Crystals that contain tin: mean nearest-neighbour distance, density of states near the Fermi level and density from calculation

VASP 6.6.1 calculations at the rSCAN level supplied the mean nearest-neighbour distance, density of states near the Fermi level and density of the 10 crystals that contain tin collected here. Mean atomic masses are fixed by the formula alone and are not outputs of the calculations.

| crystal | mean atomic mass (u) | mean nearest-neighbour distance (Å) | DOS within 0.2 eV of the Fermi level (states/eV per atom) | density (g/cm³) |
|---|---|---|---|---|
| AuPdSn8 (C222) | 125.3 | 2.8103 | 0.36 | 8.41 |
| V3GeSnC3 (Pmm2) | 47.5 | 2.0295 | 0.52 | 5.42 |
| CoAu2Sn (Heusler) | 142.9 | 2.8380 | 0.51 | 13.48 |
| Ge3Sn (P-4m2) | 84.1 | 2.5347 | 0.03 | 5.39 |
| Ge3Sn (Fm-3m) | 84.1 | 2.9976 | 0.57 | 6.74 |
| Cu3Sn (Pmmn) | 77.3 | 2.6146 | 0.25 | 9.15 |
| TiSn (P6_3/mmc) | 83.3 | 2.7152 | 0.44 | 5.13 |
| CuAgSnBi (P3m1) | 124.8 | 2.7125 | 0.36 | 9.23 |
| Ni3Ag2Sn2 (C2/m) | 89.9 | 2.5612 | 0.57 | 8.78 |
| Pd4GeSn (P-6m2) | 102.8 | 2.6276 | 0.44 | 10.78 |

As far as this table goes, density of states near the Fermi level and mean nearest-neighbour distance appear unrelated. The density of states near the Fermi level of V3GeSnC3 is 0.52 states/eV per atom, almost that of CoAu2Sn, 0.51 states/eV per atom. Their mean nearest-neighbour distances, 2.0295 Å and 2.8380 Å, are clearly apart.